**Formation energy, basal-plane lattice thermal conductivity at 300 K, Debye temperature and c-axis thermal expansion coefficient at 300 K for a set of crystals of space group P-3m1**

Below are 6 crystals of space group P-3m1 with their formation energy, basal-plane lattice thermal conductivity at 300 K, Debye temperature and c-axis thermal expansion coefficient at 300 K, as calculated using UPET with PET-OMAD-S.

| crystal | formation energy (eV/atom) | basal-plane lattice thermal conductivity at 300 K (W/(m K)) | elastic Debye temperature (K) | c-axis thermal expansion coefficient at 300 K (×10⁻⁶/K) |
|---|---|---|---|---|
| CaZn2As2 | -0.65 | 4.5 | 315.2 | 29.01 |
| SrMg2As2 | -0.96 | 6.5 | 342.0 | 23.06 |
| CaMg2Sb2 | -0.73 | 4.4 | 281.3 | 27.03 |
| SrZn2N2 | -0.40 | 8.5 | 507.6 | 11.16 |
| Sc2InN3 | -1.32 | 11.9 | 645.0 | 12.71 |
| Sc2GaN3 | -1.44 | 11.3 | 671.9 | 6.79 |

At the top of the c-axis thermal expansion coefficient at 300 K range sits CaZn2As2 with 29.01 ×10⁻⁶/K. At the bottom is Sc2GaN3 with 6.79 ×10⁻⁶/K. By and large, Debye temperature decreases as c-axis thermal expansion coefficient at 300 K increases across these crystals. Compare CaZn2As2 with CaMg2Sb2. The c-axis thermal expansion coefficient at 300 K of CaZn2As2 is larger (29.01 ×10⁻⁶/K against 27.03 ×10⁻⁶/K), yet its Debye temperature (315.2 K) is higher than that of CaMg2Sb2 (281.3 K).